For this exercise I calculated the band gaps of 11 crystals that contain phosphorus with G0W0@PBE, running VASP 6.6.1, and collected the results in the table below. The crystal structures come from an earlier relaxation with r2SCAN. The mean atomic mass column is taken from the formula, not from the calculations.

```json
[
  {"crystal": "AlGaIn2As2P2 (Cmm2)", "band gap (eV)": 1.28, "mean atomic mass (u)": 67.3},
  {"crystal": "Ga3As2P (Cc)", "band gap (eV)": 1.71, "mean atomic mass (u)": 65.0},
  {"crystal": "Ga3As2P (Cm)", "band gap (eV)": 1.64, "mean atomic mass (u)": 65.0},
  {"crystal": "AlIn3P4 (Cm)", "band gap (eV)": 1.73, "mean atomic mass (u)": 61.9},
  {"crystal": "AlIn2P3 (I-4m2)", "band gap (eV)": 1.95, "mean atomic mass (u)": 58.3},
  {"crystal": "CdP2 (Pna2_1)", "band gap (eV)": 2.02, "mean atomic mass (u)": 58.1},
  {"crystal": "Al2SbP (R3m)", "band gap (eV)": 1.22, "mean atomic mass (u)": 51.7},
  {"crystal": "Al3InAsP3 (Pmm2)", "band gap (eV)": 1.98, "mean atomic mass (u)": 45.5},
  {"crystal": "Al3GaAs2P2 (Pm)", "band gap (eV)": 1.95, "mean atomic mass (u)": 45.3},
  {"crystal": "MgSiP2 (I-42d)", "band gap (eV)": 2.01, "mean atomic mass (u)": 28.6},
  {"crystal": "CaLiP (P-62m)", "band gap (eV)": 2.55, "mean atomic mass (u)": 26.0}
]
```

The band gap ranges from 1.22 eV for Al2SbP up to 2.55 eV for CaLiP. Crystals with a higher mean atomic mass mostly have a smaller band gap. There are exceptions, such as Ga3As2P (Cc) and Al2SbP: Ga3As2P (Cc) has the higher mean atomic mass (65.0 u against 51.7 u), yet its band gap is larger (1.71 eV against 1.22 eV).